Using VASP 6.6.1 with MS2, we computed the band gaps of 10 crystals of space group Cmcm that contain oxygen, and the table reports the results. The calculations start from structures that had been relaxed with r2SCAN. Unlike the other columns, the mean atomic mass is fixed by the formula and was not calculated.

```
crystal    mean atomic mass (u)  band gap (eV)
SrHfO3                       63           4.21
BaZr2PbO6                    62           3.20
Te6Br2O11                    58           2.80
BaZr2SnO6                    53           2.53
BiPO4                        51           3.97
BaSrZr2O6                    50           3.70
BaCaZr2O6                    46           3.76
BaSO4                        39           6.20
CaCo2O4                      32           1.06
MgSO4                        20           6.36
```

Within this table, the mean atomic mass and the band gap show no clear relation. The largest band gap in the table belongs to MgSO4 (6.36 eV), and the smallest to CaCo2O4 (1.06 eV).